### Calculated mean nearest-neighbour distance and density of crystals of space group C2

For this exercise I calculated the mean nearest-neighbour distance and density of 14 crystals of space group C2 with SevenNet-0, running SevenNet, and collected the results in the table below. Unlike the other columns, the mean atomic mass needs no calculation beyond the formula. Calculations of this kind do not tell us whether all of these crystals can be made, and some of them exist only on paper.

| crystal | mean nearest-neighbour distance (Å) | mean atomic mass (u) | density (g/cm³) |
|---|---|---|---|
| Ti2GeO6 | 1.78 | 29 | 2.65 |
| YScAl2N4 | 2.08 | 30 | 4.54 |
| ZrSiO4 | 1.72 | 31 | 2.11 |
| HfSi3O8 | 1.65 | 33 | 2.85 |
| HfSiO4 | 1.71 | 45 | 3.21 |
| NbMoCN | 2.20 | 54 | 8.13 |
| NiCu | 2.49 | 61 | 9.01 |
| Zr3Hf2VN6 | 2.23 | 64 | 9.09 |
| Ga2Cd4AgAuO8 | 2.02 | 64 | 6.75 |
| HfCoNiSi2 | 2.37 | 70 | 8.65 |
| HfTiSi2Ge2 | 2.62 | 71 | 7.38 |
| CoCu2SnSe4 | 2.43 | 78 | 5.57 |
| Hf2Si3Ge | 2.64 | 86 | 8.63 |
| Co4Rh3Ru5 | 2.57 | 87 | 11.09 |

The mean nearest-neighbour distance ranges from 1.65 Å for HfSi3O8 up to 2.64 Å for Hf2Si3Ge. On the whole, mean atomic mass rises with mean nearest-neighbour distance in this table, though not in every case. Compare Ti2GeO6 with HfSi3O8: with mean nearest-neighbour distance values of 1.78 Å and 1.65 Å, the mean nearest-neighbour distance of Ti2GeO6 is larger. Its mean atomic mass, however, is lower, at 29 u against 33 u.